### Tabulated substitution energy, change in volume per atom and distance to the site's neighbours of germanium-doped crystals that contain selenium

For 9 germanium-doped crystals that contain selenium, the substitution energy, change in volume per atom and distance to the site's neighbours were calculated with r2SCAN+rVV10 in the unnamed plane-wave code. The values are collected in the following table.

```
crystal     crystal structure                      defect  substitution energy (eV)  change in volume (%)  mean distance to neighbours (Å)
ZnSe                 wurtzite  Ge-doped, cell of 36 atoms                       2.4                  1.87                            2.670
MgSe              zinc blende  Ge-doped, cell of 54 atoms                       3.5                  0.72                            2.698
Ga2In2Se3S               P3m1  Ge-doped, cell of 32 atoms                       1.7                  0.55                            2.593
InSe                      R3m  Ge-doped, cell of 28 atoms                       1.8                 -0.52                            2.619
Al4TeSeS2                P3m1  Ge-doped, cell of 32 atoms                       1.3                 -1.14                            2.598
Bi3SbTe5Se                 Cm  Ge-doped, cell of 40 atoms                       0.5                 -1.27                            3.003
Sb2Te2Se                 R-3m  Ge-doped, cell of 35 atoms                       0.4                 -1.40                            2.938
Sb2TeSe2                  R3m  Ge-doped, cell of 35 atoms                       0.5                 -1.45                            2.849
HgSe                   P3_221  Ge-doped, cell of 24 atoms                       0.6                 -1.84                            2.654
```

The table shows a tendency for the change in volume per atom to be larger in crystals whose substitution energy is higher. The comparison of Ge-doped HgSe with Ge-doped Sb2Te2Se departs from the trend: the substitution energy is 0.6 eV for Ge-doped HgSe and 0.4 eV for Ge-doped Sb2Te2Se, but the change in volume per atom is -1.84 % and -1.40 %, so Ge-doped HgSe has the smaller value. The 4 crystals that contain tellurium have a mean change in volume per atom of -1.31 %, while the others average 0.16 %. The change in volume per atom ranges from -1.84 % for Ge-doped HgSe to 1.87 % for Ge-doped ZnSe.